### Worked example: Fermi velocity, formation energy and mean nearest-neighbour distance of crystals that contain titanium

We look at 9 crystals that contain titanium. The table gives their Fermi velocity, formation energy and mean nearest-neighbour distance. The values were calculated in Quantum ESPRESSO with AM05. The mean atomic mass does not come from the calculations. It is found from the formula alone.

```
crystal,structure,mean Fermi velocity (×10⁵ m/s),mean atomic mass (u),formation energy (eV/atom),mean nearest-neighbour distance (Å)
TiNbRu2,P4/mmm,3.58,85.73,-0.4712,2.6490
TiInFeCo,F-43m,2.17,69.37,-0.2048,2.5800
TiGe,NiAs type,3.23,60.25,-0.4480,2.5942
TiGaFeCo,F-43m,2.34,58.09,-0.5288,2.4775
TiCo,CsCl type,3.12,53.40,-0.3757,2.5371
TiAl2Ag,P-6m2,3.81,52.43,-0.2399,2.7738
TiNbN2,P-6m2,2.53,42.20,-1.3901,2.1627
TiNbC2,R-3m,6.26,41.20,-0.7987,2.1768
Ti2N,CdI2 type,2.08,36.58,-1.3662,2.0705
```

The formation energy ranges from -1.3901 eV/atom for TiNbN2 to -0.2048 eV/atom for TiInFeCo. Sort the crystals by formation energy. The mean nearest-neighbour distance then mostly grows as well. So a higher formation energy tends to mean a larger mean nearest-neighbour distance. Compare TiInFeCo and TiNbRu2. The formation energy is higher for TiInFeCo, -0.2048 eV/atom against -0.4712 eV/atom. Still, the mean nearest-neighbour distance of TiInFeCo is smaller, 2.5800 Å against 2.6490 Å. Split the table in two. The 3 crystals that contain cobalt have a mean formation energy of -0.3698 eV/atom. The rest have -0.7857 eV/atom.